The table below collects the ionisation energy, electron affinity and band gap of 16 films with (11-20) faces, all of which were calculated with PBE+D4 in CP2K. The geometries were not relaxed anew here, but taken from an earlier relaxation with PBE.

| crystal | crystal structure | film | ionisation energy (eV) | electron affinity (eV) | band gap (eV) |
|---|---|---|---|---|---|
| Hg2SeS(11-20) | P3m1 | 8.7 Å | 5.63 | 4.72 | 0.91 |
| GaBPN(11-20) | R3m | 9.6 Å | 5.08 | 4.15 | 0.92 |
| SrMg2Bi2(11-20) | P-3m1 | 4.8 Å | 4.60 | 3.22 | 1.38 |
| TeO3(11-20) | R-3c | 10.1 Å | 8.68 | 8.51 | 0.16 |
| Al5As3P2(11-20) | R3m | 4.0 Å | 5.77 | 3.65 | 2.12 |
| Al4GaP5(11-20) | R3m | 7.8 Å | 5.89 | 4.45 | 1.44 |
| ZnCdO2(11-20) | P3m1 | 3.4 Å | 5.90 | 4.38 | 1.52 |
| NaAuTe(11-20) | P6_3/mmc | 9.4 Å | 5.10 | 3.18 | 1.93 |
| Ga2SbP(11-20) | R3m | 4.1 Å | 5.19 | 3.75 | 1.44 |
| GaCuAsBr(11-20) | R3m | 4.1 Å | 5.25 | 3.53 | 1.72 |
| AlGa2As3(11-20) | P3m1 | 4.1 Å | 5.23 | 3.46 | 1.77 |
| In2AsP(11-20) | R3m | 4.3 Å | 5.22 | 3.48 | 1.74 |
| HgCdSe2(11-20) | P3m1 | 4.4 Å | 5.68 | 3.78 | 1.90 |
| BaCd2Sb2(11-20) | P-3m1 | 7.3 Å | 3.76 | 3.29 | 0.47 |
| ZnHgTeSe(11-20) | R3m | 8.8 Å | 5.13 | 4.05 | 1.08 |
| BaMg2P2(11-20) | P-3m1 | 8.8 Å | 4.20 | 2.71 | 1.49 |

The electron affinity and the ionisation energy broadly move together in this set, so that crystals with a larger electron affinity mostly show a higher ionisation energy as well. The comparison between GaBPN(11-20) and GaCuAsBr(11-20) does not fit this picture. The electron affinity of GaBPN(11-20) is 4.15 eV, larger than the 3.53 eV of GaCuAsBr(11-20), but the ionisation energy of GaBPN(11-20) is lower, at 5.08 eV compared with 5.25 eV. Likewise, ZnHgTeSe(11-20) has a larger electron affinity than Al5As3P2(11-20), with 4.05 eV as opposed to 3.65 eV, but its ionisation energy is lower: 5.13 eV for ZnHgTeSe(11-20) and 5.77 eV for Al5As3P2(11-20). For the 3 crystals that contain tellurium, the electron affinity averages 5.25 eV, whereas for the remaining crystals it averages 3.74 eV. Of all the crystals listed, TeO3(11-20) shows the largest electron affinity (8.51 eV), while the smallest electron affinity belongs to BaMg2P2(11-20) (2.71 eV).